# Gap between filled and empty levels and maximum atomic spin moment of point defects in crystals that contain oxygen, calculated values

Using VASP with r2SCAN, the gap between filled and empty levels and maximum atomic spin moment were calculated for 16 point defects in crystals that contain oxygen, and the results are collected below. All calculations start from geometries previously relaxed with PBE.

| crystal | crystal structure | defect | gap between filled and empty levels (eV) | max. spin moment of an atom (μB) |
|---|---|---|---|---|
| AlBO3 | R-3c | Pb-doped, cell of 40 atoms | 0.454 | 0.321 |
| ZrHf3O8 | Pmm2 | Ta-doped, cell of 24 atoms | 0.245 | 0.718 |
| NbVO5 | Cc | 10% N | 0.618 | 0.554 |
| Mn3O4 | I4_1/amd | Cu-doped, cell of 28 atoms | 0.000 | 4.386 |
| Li2V3MnO8 | R3m | O vacancy (next to 1 Mn and 3 V), cell of 27 atoms | 0.135 | 4.345 |
| HfGeO4 | I4_1/a | V-doped, cell of 24 atoms | 0.966 | 1.067 |
| MgCdSn2O6 | R3 | Sn vacancy (site 1 of 2), cell of 39 atoms | 0.000 | 0.572 |
| Zr2SiGeO8 | Cmm2 | Zr vacancy (site 2 of 2), cell of 23 atoms | 0.000 | 0.593 |
| MgH2SeO5 | C2/c | Mg-on-Se antisite, cell of 36 atoms | 1.542 | 0.754 |
| Li2NbBiO6 | R3 | Bi interstitial, cell of 41 atoms | 0.317 | 0.189 |
| HfTiO4 | P-42_1m | F interstitial, cell of 25 atoms | 1.661 | 0.423 |
| YTaO4 | C2/m | 25% Hf | 0.477 | 0.426 |
| ZrTiPb2O6 | Pmm2 | 8.33% N | 0.267 | 0.506 |
| Na2WO4 | spinel | V-doped, cell of 28 atoms | 0.157 | 0.243 |
| Be4TeO7 | F-43m | Be vacancy, cell of 47 atoms | 0.000 | 0.278 |
| LiInO2 | I4_1/amd | Zn-doped, cell of 32 atoms | 0.020 | 0.157 |

Comparing gap between filled and empty levels with maximum atomic spin moment across the table reveals no clear trend. The maximum atomic spin moment ranges from 0.157 μB for Zn-doped LiInO2 to 4.386 μB for Cu-doped Mn3O4.